Calculated gap between filled and empty levels and maximum atomic spin moment for point defects in crystals that contain gallium

Calculations with r2SCAN in VASP 6.6.1 were carried out for 15 point defects in crystals that contain gallium. The table lists the resulting gap between filled and empty levels and maximum atomic spin moment. The structures were not relaxed in these runs. They had been relaxed earlier with PBE.

| crystal | crystal structure | defect | gap between filled and empty levels (eV) | max. spin moment of an atom (μB) |
|---|---|---|---|---|
| ZnGa2Te4 | I-4 | Ga vacancy (site 2 of 2), cell of 34 atoms | 0.5 | 0.263 |
| GaIn3N4 | P3m1 | Ga vacancy, cell of 31 atoms | 0.4 | 0.580 |
| AlGaS3 | C2/m | Ga vacancy, cell of 29 atoms | 0.4 | 0.349 |
| GaN | wurtzite | Ga vacancy, cell of 35 atoms | 0.3 | 0.502 |
| Al2GaInO6 | R3 | Pb-doped, cell of 40 atoms | 0.2 | 0.238 |
| AlGaSbAs | Pmm2 | 12.5% Fe | 0.2 | 3.509 |
| GaAgSe2 | I-42d | As-doped, cell of 32 atoms | 0.1 | 0.232 |
| Sc3GaN4 | R-3m | Hg-doped, cell of 32 atoms | 0.0 | 0.102 |
| Sc2AlGaO6 | R3 | Zr-doped, cell of 40 atoms | 0.0 | 0.245 |
| AlGa2N3 | P3m1 | Hg-doped, cell of 24 atoms | 0.0 | 0.232 |
| Al2GaInP4 | P-42m | Pb-doped, cell of 32 atoms | 0.0 | 0.091 |
| GaAlN2 | C222 | Pb-doped, −0.5% biaxial strain in the (110) plane, cell of 32 atoms | 0.0 | 0.145 |
| ZnGa2O4 | spinel | 12.5% N | 0.0 | 0.455 |
| Ga2CdTe4 | I-4 | Ga vacancy (site 2 of 2), cell of 34 atoms | 0.0 | 0.129 |
| Al5GaN6 | R3 | Mg-doped, cell of 48 atoms | 0.0 | 0.094 |

In most cases, the crystals with the larger gap between filled and empty levels also showed the larger maximum atomic spin moment. Against the tendency, the Ga vacancy in ZnGa2Te4 shows a larger gap between filled and empty levels than AlGaSbAs with 12.5% Fe (0.5 eV vs. 0.2 eV), while its maximum atomic spin moment is smaller (0.263 μB vs. 3.509 μB). The tendency likewise did not hold for As-doped GaAgSe2 and ZnGa2O4 with 12.5% N. The gap between filled and empty levels of As-doped GaAgSe2 was larger at 0.1 eV, compared with 0.0 eV for ZnGa2O4 with 12.5% N, while its maximum atomic spin moment was smaller, at 0.232 μB compared with 0.455 μB. The upper end of the maximum atomic spin moment range was 3.509 μB, for AlGaSbAs with 12.5% Fe. The lower end was 0.091 μB, for Pb-doped Al2GaInP4.